### Crystals that contain zinc: calculated mean nearest-neighbour distance, formation energy and density

Here we give the mean nearest-neighbour distance, formation energy and density for 9 crystals that contain zinc. These are calculated values, obtained with MACE-MPA-0 in MACE. Keep in mind that the mean atomic mass is taken from the formula and is not an output of the calculations.

| crystal | structure | mean nearest-neighbour distance (Å) | mean atomic mass (u) | formation energy (eV/atom) | density (g/cm³) |
|---|---|---|---|---|---|
| ZnCu7 | P2/m | 2.571 | 63.8 | −0.02 | 8.6 |
| ZnHgSe2 | P3m1 | 2.550 | 106.0 | −0.44 | 6.5 |
| Zn2Fe3Ni5 | P4/mmm | 2.519 | 59.2 | −0.11 | 8.3 |
| Zn4SeS3 | P3m1 | 2.372 | 54.6 | −0.78 | 4.3 |
| Zn3Ni10Si3 | Amm2 | 2.362 | 54.2 | −0.37 | 7.9 |
| Mg8ZnCdO10 | R-3m | 2.139 | 26.6 | −2.51 | 4.4 |
| ZnIn2O4 | R3m | 2.086 | 51.3 | −1.62 | 6.2 |
| Mg3ZnO4 | P3m1 | 1.989 | 25.3 | −2.46 | 3.4 |
| ZnGeN2 | P3m1 | 1.899 | 41.5 | −0.09 | 5.7 |

Where the mean nearest-neighbour distance is larger, the mean atomic mass is usually higher too. ZnCu7 goes against the trend when set beside ZnHgSe2. Its mean nearest-neighbour distance is larger, 2.571 Å against 2.550 Å, while its mean atomic mass is lower, 63.8 u against 106.0 u.

ZnCu7 and ZnHgSe2 have nearly the same mean nearest-neighbour distance (2.571 Å and 2.550 Å), but their mean atomic mass differs clearly: 63.8 u against 106.0 u. ZnGeN2 and ZnCu7 mark the lower and upper limits of the mean nearest-neighbour distance, with 1.899 Å and 2.571 Å respectively.